For 11 crystals of space group Fmmm that contain silicon, we calculated the lattice parameter c, electron mean free path at 300 K and transverse speed of sound with PBEsol, using the unnamed code. The results are collected in the table below.

```
crystal  c (Å)  electron mean free path at 300 K (nm)  transverse speed of sound (km/s)
TaW2Si6  13.66                                   12.9                             4.237
NbW2Si6  13.66                                   12.6                             4.490
W2MoSi6  13.57                                   40.7                             4.752
VW2Si6   13.47                                   11.7                             4.583
HfTaSi    9.03                                    5.4                             3.104
ZrMoSi    9.00                                    3.2                             3.806
HfMoSi    8.93                                    3.1                             3.261
TaNbSi    8.68                                    5.0                             3.263
NbMoSi    8.58                                    3.0                             3.736
TaMoSi    8.58                                    2.4                             3.195
TiMoSi    8.54                                    2.8                             4.238
```

Broadly, where the electron mean free path at 300 K is longer, the lattice parameter c is larger too. One departure concerns W2MoSi6 and NbW2Si6. With 40.7 nm, W2MoSi6 has a longer electron mean free path at 300 K than NbW2Si6 with 12.6 nm, but its lattice parameter c is smaller: 13.57 Å compared with 13.66 Å. The mean lattice parameter c is 13.59 Å among the 4 entries that contain tungsten and 8.76 Å among those that do not.